# Poisson's ratio and c-axis lattice thermal conductivity at 300 K for crystals of space group P3m1 that contain selenium: calculated values

We computed Poisson's ratio and c-axis lattice thermal conductivity at 300 K with PBEsol in the unnamed code for 8 crystals of space group P3m1 that contain selenium, and the table gives the results.

| crystal | Poisson's ratio | c-axis lattice thermal conductivity at 300 K (W/(m K)) |
|---|---|---|
| Zn3CdTe2Se2 | 0.33 | 3.09 |
| Zn3CdSeS3 | 0.33 | 8.49 |
| ZnCdSe2 | 0.34 | 3.43 |
| ZnCd3Te2Se2 | 0.35 | 4.33 |
| MgCd5Te4Se2 | 0.36 | 2.83 |
| Cd6Te3Se2S | 0.36 | 2.59 |
| Hg4Te2SeS | 0.37 | 0.52 |
| Hg6SeS5 | 0.38 | 0.80 |

Averaged over the 4 crystals that contain zinc, the Poisson's ratio is 0.34, compared with 0.37 for the rest. As a rule, crystals with a higher Poisson's ratio here have a lower c-axis lattice thermal conductivity at 300 K, though not every pair follows it. The tendency does not hold for ZnCd3Te2Se2 and Zn3CdTe2Se2. The Poisson's ratio is 0.35 for ZnCd3Te2Se2 and 0.33 for Zn3CdTe2Se2, while the c-axis lattice thermal conductivity at 300 K is 4.33 W/(m K) and 3.09 W/(m K) respectively, so the c-axis lattice thermal conductivity at 300 K of ZnCd3Te2Se2 is higher.

Calculations of this kind don't tell us whether all of these crystals can be made. Some of them exist only on paper.